Listed in this table are 10 point defects in crystals that contain oxygen, together with their maximum gap near the Fermi level and maximum atomic spin moment. All values were calculated with PBE using GPAW with local orbitals. All structures used here were first relaxed with PBEsol.

```
crystal      crystal structure                                                                 defect  max. gap near the Fermi level (eV)  max. spin moment of an atom (μB)
AlGa3O6                     Cm                                                               16.7% Zn                               2.607                              0.10
MgZn2O3                 Cmc2_1                                                                16.7% N                               1.304                              0.21
SiGe2SnO8                   C2                                             Al-doped, cell of 24 atoms                               2.912                              0.16
InGaZnO4                   R3m                                             Cd-doped, cell of 28 atoms                               0.976                              0.14
ZrHfSi2O8                  I-4                             Si vacancy (site 2 of 2), cell of 23 atoms                               3.604                              0.43
TiO2                  I4_1/amd  Ti vacancy, +2.4% biaxial strain in the (001) plane, cell of 23 atoms                               1.910                              0.37
TiSiN2O                     Cc                                                                 25% Cl                               2.108                              0.39
BAsO4                      I-4                                             Ge-doped, cell of 30 atoms                               4.426                              0.10
TiSiGe2N4O2                 P1                                                                8.33% C                               1.394                              0.24
ScGaO3                    C2/m                                                                16.7% N                               2.033                              0.29
```

No clear relation between the maximum atomic spin moment and the maximum gap near the Fermi level can be discerned in this table. At the upper end of the range in maximum gap near the Fermi level stands Ge-doped BAsO4, with 4.426 eV. At the lower end stands Cd-doped InGaZnO4, with 0.976 eV.